The table below lists the electron affinity, surface energy relative to the bulk and H2 and band gap of 11 films with (001) faces that contain silicon, all calculated with PBE in GPAW.

```
crystal,crystal structure,film,electron affinity (eV),surface energy against bulk and H2 (J/m²),band gap (eV)
Si(001),Ia-3,"10.0 Å, H-capped",3.88,0.1,0.417
SiGe2Sn(001),C2/m,"14.2 Å, H-capped",4.07,0.5,0.429
SiGe6(001),C2/m,"9.2 Å, H-capped",3.64,0.3,0.755
SiGe(001),Pmma,"16.8 Å, H-capped",3.80,0.7,0.841
Si4Ge(001),C2/m,"8.3 Å, H-capped",3.54,0.4,1.507
SiSn(001),Pmma,"6.1 Å, H-capped",4.02,0.8,1.037
Si3Ge(001),C2/m,"13.4 Å, H-capped",3.74,0.5,0.999
SiGeSn2(001),C2/m,"7.5 Å, H-capped",4.11,0.7,0.748
Si2Ge(001),C2/m,"19.2 Å, H-capped",3.71,0.2,0.755
SiGe2(001),Cmcm,"16.4 Å, H-capped",4.02,0.2,0.279
SiGe4(001),C2/m,"5.5 Å, H-capped",3.16,0.5,2.014
```

On the whole, electron affinity and band gap move in opposite directions here. Where the electron affinity is larger, the band gap is usually smaller. Compare SiSn(001) with SiGe6(001). Although SiSn(001) has the larger electron affinity, 4.02 eV against 3.64 eV, its band gap of 1.037 eV is larger than that of SiGe6(001), 0.755 eV. The largest electron affinity in the table belongs to SiGeSn2(001) (4.11 eV). The smallest belongs to SiGe4(001) (3.16 eV). If you take the 3 entries that contain tin, their electron affinity averages 4.07 eV. For the others the average is 3.69 eV.